**Calculated change in volume per atom and density of states near the Fermi level of point defects in crystals that contain molybdenum**

For 11 point defects in crystals that contain molybdenum, this entry gives change in volume per atom and density of states near the Fermi level as obtained from PBE+D3(BJ) calculations in VASP 6.6.1.

\begin{tabular}{lrrrr}
\hline
crystal & crystal structure & defect & change in volume (\%) & DOS within 0.4 eV of the Fermi level (states/eV per atom) \\
\hline
VMoTe2S2 & P-6m2 & Al-doped, cell of 24 atoms & 0.639 & 0.59 \\
NbWMo2S8 & Pmm2 & Se-doped, cell of 24 atoms & 1.004 & 0.23 \\
TaMoSe4 & P-3m1 & Cl-doped, cell of 36 atoms & -0.506 & 0.32 \\
TaMoSe2S2 & P-6m2 & Re-doped, cell of 24 atoms & -1.466 & 0.23 \\
TaMoS4 & P-6m2 & 6.25\% Cl, −1\% biaxial strain in the (0001) plane & 0.562 & 0.25 \\
NbW2MoSe8 & Pmm2 & Ga-doped, cell of 24 atoms & 2.132 & 0.33 \\
NbMoSe2S2 & P3m1 & I-doped, −0.8\% biaxial strain in the (0001) plane, cell of 24 atoms & 0.628 & 0.35 \\
ZrNbMo2S8 & P3m1 & In-doped, cell of 36 atoms & 2.334 & 0.41 \\
TiMoS4 & P-6m2 & Bi-doped, cell of 24 atoms & 3.316 & 0.30 \\
TiMoSe4 & P-6m2 & 25\% As & -1.415 & 0.66 \\
NbW2MoS8 & Cm & 6.25\% P & -0.809 & 0.34 \\
\hline
\end{tabular}

In this set the change in volume per atom is largest for Bi-doped TiMoS4 (3.316 %) and smallest for Re-doped TaMoSe2S2 (−1.466 %). The change in volume per atom gives little guide to the density of states near the Fermi level here.